# Density, Poisson's ratio and maximum zone-centre phonon frequency without LO shift across crystals of three elements

This screening covered 13 crystals of three elements. Their density, Poisson's ratio and maximum zone-centre phonon frequency without LO shift were computed with PET-OMat-S in UPET 0.3.1 and are collected in the table.

| crystal | density (g/cm³) | Poisson's ratio | max. phonon at Γ, no LO shift (cm⁻¹) |
|---|---|---|---|
| AgAuSn2 (P-3m1) | 9.33 | 0.40 | 170.47 |
| GaNi2Sb (Pmn2_1) | 8.32 | 0.34 | 233.84 |
| CuRhAs (P-62m) | 9.10 | 0.45 | 245.82 |
| FeCo3Pt2 (P3m1) | 13.44 | 0.35 | 277.17 |
| Ti2CuW (P4/mmm) | 9.23 | 0.36 | 289.86 |
| CdSnP2 (P3m1) | 4.58 | 0.31 | 308.94 |
| Al2Cu2Pt (R3m) | 8.90 | 0.34 | 320.98 |
| WSiGe (Pmmn) | 10.83 | 0.21 | 401.66 |
| TaVSi4 (P6_222) | 6.88 | 0.22 | 424.59 |
| Ti5CN4 (Immm) | 5.25 | 0.24 | 635.95 |
| Nb4GeC3 (P6_3/mmc) | 7.67 | 0.26 | 638.13 |
| VMnO4 (Cmmm) | 4.68 | 0.30 | 671.33 |
| TaSi5C6 (P31m) | 4.91 | 0.23 | 809.03 |

The maximum zone-centre phonon frequency without LO shift ranges from 170.47 cm⁻¹ for AgAuSn2 to 809.03 cm⁻¹ for TaSi5C6. On the whole, the higher the Poisson's ratio, the lower the maximum zone-centre phonon frequency without LO shift.

The trend has exceptions. VMnO4 has a higher Poisson's ratio than WSiGe (0.30 against 0.21), yet its maximum zone-centre phonon frequency without LO shift, 671.33 cm⁻¹, is higher than that of WSiGe, 401.66 cm⁻¹. The tendency fails for Ti2CuW and GaNi2Sb as well. Although Ti2CuW is the one with the higher Poisson's ratio, at 0.36 versus 0.34, its maximum zone-centre phonon frequency without LO shift of 289.86 cm⁻¹ is higher than the 233.84 cm⁻¹ of GaNi2Sb. For the other crystals the mean maximum zone-centre phonon frequency without LO shift is 334.47 cm⁻¹, whereas the 3 crystals that contain carbon average 694.37 cm⁻¹.